Results on density and maximum zone-centre phonon frequency without LO shift for crystals that contain gold

This report covers 9 crystals that contain gold. Their density and maximum zone-centre phonon frequency without LO shift were obtained from PET-OMAD-S calculations carried out in UPET and are given in the following table. The mean atomic mass is given by the composition and is therefore independent of the calculations reported here.

```
crystal       structure  density (g/cm³)  mean atomic mass (u)  max. phonon at Γ, no LO shift (cm⁻¹)
LiAuB2C2           Imm2             7.18                 41.59                                  1119
Al4CuAu            I422             6.43                 61.41                                   298
Cs2Zr2Au2PN3       Fmm2             5.82                 91.52                                   739
Au3PS4            I-42m             7.63                 93.77                                   427
RbAu3Se2          P-3m1             8.26                139.05                                   248
AgAuTe             Fddd             9.36                144.15                                   197
Ag3AuBi3Sb         Pmm2            10.85                158.66                                   131
Ga2AuBi3         P6/mmm            10.71                160.56                                   146
NbAu2            P6/mmm            16.05                162.28                                   177
```

Among all entries, the maximum zone-centre phonon frequency without LO shift is highest for LiAuB2C2, with 1119 cm⁻¹, and lowest for Ag3AuBi3Sb, with 131 cm⁻¹. A higher mean atomic mass is, for the most part, accompanied by a lower maximum zone-centre phonon frequency without LO shift. This does not hold for NbAu2 and Ag3AuBi3Sb. The mean atomic mass is 162.28 u for NbAu2 and 158.66 u for Ag3AuBi3Sb, while the maximum zone-centre phonon frequency without LO shift is 177 cm⁻¹ and 131 cm⁻¹, so the maximum zone-centre phonon frequency without LO shift of NbAu2 is higher.